This file holds electron affinity, ionisation energy and band gap for 7 films with (010) faces. The values come from optB88-vdW calculations run in CP2K. Structure relaxation was done with r2SCAN prior to the calculations listed here.

| crystal | crystal structure | film | electron affinity (eV) | ionisation energy (eV) | band gap (eV) |
|---|---|---|---|---|---|
| Ge2SiN4(010) | P2_1/m | 7.6 Å | 5.040 | 6.05 | 1.01 |
| Zn3SeS2(010) | Imm2 | 5.8 Å | 3.875 | 5.90 | 2.02 |
| Ga4InP5(010) | Cm | 3.9 Å | 3.910 | 5.80 | 1.89 |
| Al4GaAs5(010) | Cm | 4.0 Å | 3.805 | 5.79 | 1.99 |
| AlGa3As2P2(010) | Cm | 9.8 Å | 4.432 | 5.41 | 0.98 |
| YScInN3(010) | Imm2 | 4.7 Å | 2.705 | 4.10 | 1.40 |
| Sr3P4(010) | Fdd2 | 4.3 Å | 2.107 | 3.43 | 1.33 |

The table shows a trend. Where the electron affinity is larger, the ionisation energy is mostly higher. Compare AlGa3As2P2(010) and Zn3SeS2(010). AlGa3As2P2(010) has the larger electron affinity, 4.432 eV against 3.875 eV. But its ionisation energy is lower, 5.41 eV against 5.90 eV.